Lattice parameter b and minimum optical phonon frequency of crystals of space group P-1

We tabulate the lattice parameter b and minimum optical phonon frequency for 9 crystals of space group P-1. Every entry was calculated. The method is PET-MAD-S 1.6, and the program is UPET.

```
crystal     b (Å)  min. optical phonon at Γ (cm⁻¹)
TaVSe5      7.228                             41.0
AlAuPt2F12  5.267                             37.5
TaVS5       6.860                             70.3
HfNF        5.570                            108.7
AgGeF6      5.056                             90.5
RbKAs2F12   4.901                             47.6
Ta2NbWS8    6.543                           −123.7
AlAgPt2F12  5.280                             60.6
VCdAsO6     7.089                             78.2
```

- Of all crystals here, HfNF has the highest minimum optical phonon frequency. Its value is 108.7 cm⁻¹. The lowest minimum optical phonon frequency is that of Ta2NbWS8, at −123.7 cm⁻¹.
- The minimum optical phonon frequency does not follow the lattice parameter b in any clear way here.
- Consider the 3 crystals that contain tantalum. On average their minimum optical phonon frequency is −4.1 cm⁻¹. The other crystals average 70.5 cm⁻¹.

Negative entries in the phonon table are imaginary frequencies. Such a frequency shows that the crystal is not stable in the given structure.